# Crystals of space group P4/mmm: transverse speed of sound, density and longitudinal speed of sound

Calculations with r2SCAN in VASP give the transverse speed of sound, density and longitudinal speed of sound of the 16 crystals of space group P4/mmm shown in the table. The mean atomic mass follows from the formula alone and is not computed.

<table>
<tr><th>crystal</th><th>mean atomic mass (u)</th><th>transverse speed of sound (km/s)</th><th>density (g/cm³)</th><th>longitudinal speed of sound (km/s)</th></tr>
<tr><td>Sc5InN6</td><td>35</td><td>5.49</td><td>5.015</td><td>8.97</td></tr>
<tr><td>ZrMoC2</td><td>53</td><td>4.96</td><td>7.572</td><td>8.35</td></tr>
<tr><td>BaSrZr2O6</td><td>50</td><td>4.14</td><td>5.731</td><td>7.19</td></tr>
<tr><td>MnAl2</td><td>36</td><td>4.39</td><td>3.705</td><td>7.07</td></tr>
<tr><td>HfTaC2</td><td>96</td><td>4.05</td><td>13.593</td><td>6.61</td></tr>
<tr><td>MgCdO2</td><td>42</td><td>3.55</td><td>6.020</td><td>6.53</td></tr>
<tr><td>Ca2SeS</td><td>48</td><td>3.43</td><td>3.210</td><td>5.72</td></tr>
<tr><td>SrCdO2</td><td>58</td><td>3.09</td><td>6.341</td><td>5.53</td></tr>
<tr><td>NiPd2Sn</td><td>98</td><td>2.52</td><td>10.797</td><td>4.95</td></tr>
<tr><td>NiPt2Sn</td><td>142</td><td>2.25</td><td>15.499</td><td>4.51</td></tr>
<tr><td>CaSnSe2</td><td>79</td><td>2.49</td><td>4.900</td><td>4.37</td></tr>
<tr><td>RbMg4As2P</td><td>45</td><td>2.46</td><td>2.975</td><td>4.29</td></tr>
<tr><td>NaLaAsI</td><td>91</td><td>2.32</td><td>4.805</td><td>4.02</td></tr>
<tr><td>K4SeS</td><td>45</td><td>2.11</td><td>2.067</td><td>3.88</td></tr>
<tr><td>HgPd</td><td>154</td><td>1.51</td><td>14.412</td><td>3.47</td></tr>
<tr><td>Pb2TeSe</td><td>155</td><td>1.86</td><td>8.025</td><td>3.25</td></tr>
</table>

A higher longitudinal speed of sound mostly goes with a higher transverse speed of sound in this table. Compare NiPt2Sn and RbMg4As2P: the longitudinal speed of sound is 4.51 km/s for NiPt2Sn and 4.29 km/s for RbMg4As2P, so NiPt2Sn has the higher longitudinal speed of sound. Its transverse speed of sound, however, is lower: 2.25 km/s against 2.46 km/s. The transverse speed of sound ranges from 1.51 km/s for HgPd to 5.49 km/s for Sc5InN6.